The table lists the substitution energy and density of states near the Fermi level of 17 boron-doped crystals. We calculate all values with r2SCAN in GPAW.

| crystal | crystal structure | defect | substitution energy (eV) | DOS within 0.4 eV of the Fermi level (states/eV per atom) |
|---|---|---|---|---|
| MoSiC2 | P3m1 | B-doped, cell of 32 atoms | 2.008 | 0.40 |
| Ti8C5 | R-3m | B-doped, cell of 26 atoms | 1.348 | 0.51 |
| Si2GeC | Pmm2 | B-doped, cell of 32 atoms | -0.658 | 0.11 |
| Ge | R-3 | B-doped, cell of 32 atoms | 1.354 | 0.11 |
| HfTaC2 | P4/mmm | B-doped, cell of 32 atoms | 0.267 | 0.21 |
| TaNbCN | P3m1 | B-doped, cell of 36 atoms | 1.510 | 0.53 |
| CaN2 | I4/mmm | B-doped, cell of 24 atoms | -0.149 | 0.44 |
| Hf2TiCN2 | P3m1 | B-doped, cell of 24 atoms | 0.892 | 0.27 |
| Si5Sn3 | P3m1 | B-doped, cell of 32 atoms | 0.524 | 0.08 |
| Nb2SnC | P6_3/mmc | B-doped, cell of 32 atoms | 0.118 | 0.47 |
| HfTi2CN2 | I4/mmm | B-doped, cell of 30 atoms | 1.248 | 0.35 |
| Mo6C5 | C2/m | B-doped, cell of 33 atoms | -0.640 | 0.55 |
| VC | rock salt | B-doped, cell of 32 atoms | 0.242 | 0.53 |
| GeC | rock salt | B-doped, cell of 32 atoms | -0.094 | 0.33 |
| TaNbC2 | R-3m | B-doped, cell of 28 atoms | 0.057 | 0.32 |
| Si2GeSnC2 | P3m1 | B-doped, cell of 24 atoms | -0.852 | 0.07 |
| Ge2PbC3 | P3m1 | B-doped, cell of 24 atoms | 0.298 | 0.08 |

The highest substitution energy we find is that of B-doped MoSiC2, 2.008 eV, and the lowest substitution energy is that of B-doped Si2GeSnC2, -0.852 eV. For this set of crystals, knowing the substitution energy tells us little about the density of states near the Fermi level. Taking the 3 crystals that contain titanium as one group, we obtain a mean substitution energy of 1.163 eV. The other crystals give 0.285 eV. Each defect is neutral, and its energy refers to exchange of atoms with the pure elements.